This table holds calculated values for 6 elemental crystals. It gives their energy of the first bright exciton and exciton binding energy. HSE06+BSE in VASP was used. All structures had been relaxed with HSE06+D3 first. That is a different method from the one used here.

| crystal | first bright exciton (eV) | binding energy of the lowest direct exciton (eV) |
|---|---|---|
| N (Immm) | 7.6 | 6.4 |
| He (fcc) | 15.3 | 5.6 |
| Ne (fcc) | 10.7 | 4.0 |
| Ar (fcc) | 7.7 | 2.5 |
| Kr (bcc) | 6.6 | 2.0 |
| S (R-3) | 3.1 | 1.1 |

The exciton binding energy and the energy of the first bright exciton tend to rise together. A larger exciton binding energy mostly goes with a higher energy of the first bright exciton. Compare N and Ne. N has a larger exciton binding energy, 6.4 eV against 4.0 eV. Yet its energy of the first bright exciton is lower, 7.6 eV against 10.7 eV. The largest value of the exciton binding energy is 6.4 eV, for N. The smallest is 1.1 eV, for S.